Calculated refractive index and shear modulus for crystals of three elements

The table lists 10 crystals of three elements with their refractive index and shear modulus. I calculated all values with PBEsol in VASP 6.6.1.

| crystal | structure | long-wavelength refractive index | shear modulus (GPa) |
|---|---|---|---|
| YInN2 | I4_1/amd | 3.1 | 97.72 |
| Cs2Pt3S4 | Fmmm | 2.5 | 9.72 |
| KMgP | P4/nmm | 2.5 | 21.59 |
| TiZnO3 | R-3 | 2.4 | 59.68 |
| K2CdH4 | I4/mmm | 2.2 | 16.18 |
| ScSbO4 | Cmmm | 2.1 | 92.61 |
| MgTiO3 | C2/m | 2.1 | 68.29 |
| MgIn2O4 | spinel | 2.0 | 59.35 |
| Li5AgI6 | P31m | 1.9 | 4.80 |
| CaPb3F8 | Pm-3m | 1.8 | 27.35 |

Across this table, knowing the shear modulus says little about the refractive index. Mean shear modulus: 69.98 GPa for the 4 crystals that contain oxygen, 29.56 GPa for all others. The highest shear modulus in the table belongs to YInN2, at 97.72 GPa, and the lowest to Li5AgI6, at 4.80 GPa.